Computed density of states near the Fermi level and defect formation energy across boron interstitials

Calculations with r2SCAN in the unnamed plane-wave code provided the density of states near the Fermi level and defect formation energy of 11 boron interstitials, which are summarized in the table below.

| crystal | crystal structure | defect | DOS within 0.4 eV of the Fermi level (states/eV per atom) | defect formation energy (eV) |
|---|---|---|---|---|
| CoSi2 | fluorite | B interstitial, cell of 49 atoms | 0.3 | 1.5 |
| ThNi2 | cubic Laves | B interstitial, cell of 25 atoms | 0.9 | 0.3 |
| Mo3B2 | P4/mbm | B interstitial, cell of 31 atoms | 0.5 | 3.0 |
| PdTe2 | CdI2 type | B interstitial, cell of 28 atoms | 0.5 | 2.2 |
| Ti8C5 | R-3m | B interstitial, cell of 27 atoms | 0.4 | -0.6 |
| Ba2Hg3Pd7O14 | C2/m | B interstitial, cell of 27 atoms | 0.2 | -1.5 |
| ZrNb3B8 | P6/mmm | B interstitial, cell of 25 atoms | 0.3 | 6.2 |
| Ti6NO | P-31c | B interstitial, cell of 65 atoms | 0.6 | -0.7 |
| Co9Ge4B2 | I-42m | B interstitial, cell of 31 atoms | 0.4 | 0.7 |
| Cu4Pd | I4/m | B interstitial, cell of 31 atoms | 0.3 | 1.4 |
| RuB2 | Pmmn | B interstitial, cell of 25 atoms | 0.3 | 3.1 |

No clear connection between the defect formation energy and the density of states near the Fermi level can be seen in these data. Of all entries, the B interstitial in Ba2Hg3Pd7O14 shows the lowest defect formation energy, -1.5 eV, and the B interstitial in ZrNb3B8 the highest, 6.2 eV. If the table is split into the 4 crystals that contain boron and the remainder, the mean defect formation energy is 3.2 eV in the first group and 0.4 eV in the second. All defects considered are neutral. Their energies are given for atoms exchanged with the pure elements.